Crystals that contain iron: density of states near the Fermi level, Fermi velocity and maximum atomic spin moment

Below are the calculated density of states near the Fermi level, Fermi velocity and maximum atomic spin moment of 7 crystals that contain iron. The calculations used revPBE as implemented in VASP. The geometries of the crystals come from an earlier relaxation with PBE.

| crystal | structure | DOS within 0.2 eV of the Fermi level (states/eV per atom) | mean Fermi velocity (×10⁵ m/s) | max. spin moment of an atom (μB) |
|---|---|---|---|---|
| Fe3Pt | Cu3Au type | 1.095 | 2.9 | 2.7 |
| FeCuSeO | P3m1 | 0.639 | 2.2 | 3.6 |
| FeSi | rock salt | 1.460 | 2.6 | 1.5 |
| Fe2CoCu | Pmmm | 0.882 | 3.0 | 2.6 |
| FeNi3 | Cu3Au type | 0.758 | 3.2 | 2.9 |
| FeCuTeO | P3m1 | 0.736 | 2.7 | 3.4 |
| FeNi | C2/m | 0.931 | 2.8 | 2.6 |

In most pairs of crystals, the one with the larger maximum atomic spin moment has the lower density of states near the Fermi level. The comparison of Fe3Pt with Fe2CoCu runs against the tendency: the maximum atomic spin moment of Fe3Pt is larger (2.7 μB against 2.6 μB), whereas its density of states near the Fermi level is higher (1.095 states/eV per atom against 0.882 states/eV per atom). In maximum atomic spin moment, the table spans from FeSi, at 1.5 μB, up to FeCuSeO, at 3.6 μB.